PBE+D3(BJ) calculations in CP2K give the band gaps of the 10 crystals of space group R3m listed here. The structures were relaxed beforehand with PBEsol. The mean atomic mass is not a calculated result but follows from the formula.

```
crystal     band gap (eV)  mean atomic mass (u)
In2SbAs             0.000                106.58
CuAgBr2             0.199                 82.81
ZnCuSe2             0.000                 71.72
Ga5As4P             0.630                 67.93
GaInP2              0.708                 61.62
Al4InAs3P2          0.844                 50.95
MgZn3CdS5           1.712                 49.32
ZnS                 2.213                 48.72
MgZnO2              1.647                 30.42
SiC3                1.479                 16.03
```

For the 4 crystals that contain zinc, the mean band gap is 1.393 eV. For the rest it is 0.643 eV. As a rule, where the band gap is larger, the mean atomic mass is lower. MgZn3CdS5 and SiC3 run against this: MgZn3CdS5 has the larger band gap (1.712 eV against 1.479 eV), yet its mean atomic mass is higher (49.32 u against 16.03 u).

PBE+D3(BJ) usually gives band gaps below the measured values.